Band gap and mean nearest-neighbour distance across crystals that contain tellurium

Computed with r2SCAN (VASP): band gap and mean nearest-neighbour distance for 14 crystals that contain tellurium. The mean atomic mass column is taken from the formula, not calculated.

| crystal | band gap (eV) | mean atomic mass (u) | mean nearest-neighbour distance (Å) |
|---|---|---|---|
| Pb3Te2Se (P-3m1) | 0.9 | 159.3 | 3.18 |
| KAsTe2 (P4/mbm) | 0.0 | 92.3 | 2.98 |
| ScGeBiTe4 (Cccm) | 0.0 | 119.6 | 2.96 |
| CaTe2 (Pa-3) | 2.1 | 98.4 | 2.92 |
| Ge3Te2Se (P-3m1) | 0.2 | 92.0 | 2.91 |
| YAgTe2 (P3m1) | 1.4 | 113.0 | 2.85 |
| CdCu2GeTe4 (P1) | 0.0 | 102.8 | 2.59 |
| NbRe3Te4S4 (R3m) | 0.0 | 107.5 | 2.50 |
| Zn4TeSe3 (P-43m) | 1.6 | 78.3 | 2.49 |
| AlGaCu2Te2Se2 (C2) | 0.9 | 79.6 | 2.47 |
| Cu2HgGeTe3S (Cm) | 0.0 | 101.9 | 2.45 |
| Fe2TeS6 (P4_2/mnm) | 0.0 | 48.0 | 2.28 |
| BaTeF6 (Fdd2) | 5.9 | 47.4 | 2.12 |
| LiTeH (Pmc2_1) | 2.5 | 45.2 | 2.05 |

A higher mean atomic mass usually goes with a larger mean nearest-neighbour distance. YAgTe2 breaks the pattern relative to KAsTe2, with a higher mean atomic mass (113.0 u vs 92.3 u) but a smaller mean nearest-neighbour distance (2.85 Å vs 2.98 Å). Pb3Te2Se has the largest mean nearest-neighbour distance (3.18 Å), LiTeH the smallest (2.05 Å).